## Calculated heat capacity at 300 K, mean nearest-neighbour distance and formation energy of crystals that contain silicon

Values of heat capacity at 300 K, mean nearest-neighbour distance and formation energy were computed with PET-OMAD-S in UPET for 9 crystals that contain silicon. They are listed below.

```
crystal	structure	isobaric heat capacity at 300 K (J/(K·mol of atoms))	mean nearest-neighbour distance (Å)	formation energy (eV/atom)
LaSi	Pnma	23.95	2.80	-0.78
SrLaCu4Si4	Cmmm	23.41	2.55	-0.51
HfSiSe	P4/nmm	23.19	2.66	-1.09
ZrSiSe	P4/nmm	23.05	2.67	-1.19
HfWSi	Pnma	22.66	2.57	-0.66
Hf4Si3GeS4	I-42m	22.56	2.58	-1.24
LuRu2Si2	I4/mmm	22.34	2.50	-0.85
Si4Ge3C	P-43m	20.59	2.13	0.16
Sr3Ga3SiGe2H3	R3	19.76	2.11	-0.51
```

LaSi has the highest heat capacity at 300 K (23.95 J/(K·mol of atoms)) and Sr3Ga3SiGe2H3 the lowest (19.76 J/(K·mol of atoms)). For most crystals in the table, a larger mean nearest-neighbour distance corresponds to a higher heat capacity at 300 K. This does not hold for ZrSiSe and SrLaCu4Si4: ZrSiSe has the larger mean nearest-neighbour distance of the two, 2.67 Å compared with 2.55 Å, while its heat capacity at 300 K of 23.05 J/(K·mol of atoms) is lower than the 23.41 J/(K·mol of atoms) of SrLaCu4Si4. Of the crystals in the table, 3 contain germanium. Their mean heat capacity at 300 K is 20.97 J/(K·mol of atoms), while that of the others is 23.10 J/(K·mol of atoms).